## Results for crystals of space group P4mm: mean nearest-neighbour distance and formation energy

Below are the mean nearest-neighbour distance and formation energy of 16 crystals of space group P4mm. All values come from PBE calculations run in Quantum ESPRESSO.

```
crystal     mean nearest-neighbour distance (Å)  formation energy (eV/atom)
Mg2HfTiO6                                 1.930                      -2.804
CrBiO3                                    2.023                      -1.483
VBiO3                                     2.028                      -1.652
HfTi2Pb3O9                                2.035                      -2.358
HfTiPb2O6                                 2.053                      -2.403
ScBiO3                                    2.070                      -2.272
KNbO3                                     2.099                      -2.535
ScTiN2                                    2.137                      -1.817
ZrHfCo6B                                  2.231                      -0.315
Co2NiAg                                   2.491                       0.202
TiNiRuW                                   2.544                      -0.155
ZnCrAlFe                                  2.568                       0.037
MnCoPtRu                                  2.578                       0.008
TiPtRuW                                   2.599                      -0.300
ZnCoNiSn                                  2.602                       0.005
Ti2ZnPt                                   2.708                      -0.541
```

The formation energy ranges from -2.804 eV/atom for Mg2HfTiO6 to 0.202 eV/atom for Co2NiAg. The formation energy mostly increases along with the mean nearest-neighbour distance, with some exceptions. The tendency does not hold for Ti2ZnPt and Co2NiAg. Although Ti2ZnPt has a larger mean nearest-neighbour distance (2.708 Å against 2.491 Å), its formation energy is lower (-0.541 eV/atom against 0.202 eV/atom). The 7 crystals that contain oxygen have a mean formation energy of -2.215 eV/atom, against -0.320 eV/atom for the others. The calculations say nothing about whether all of these crystals can be made, and some of them exist only on paper.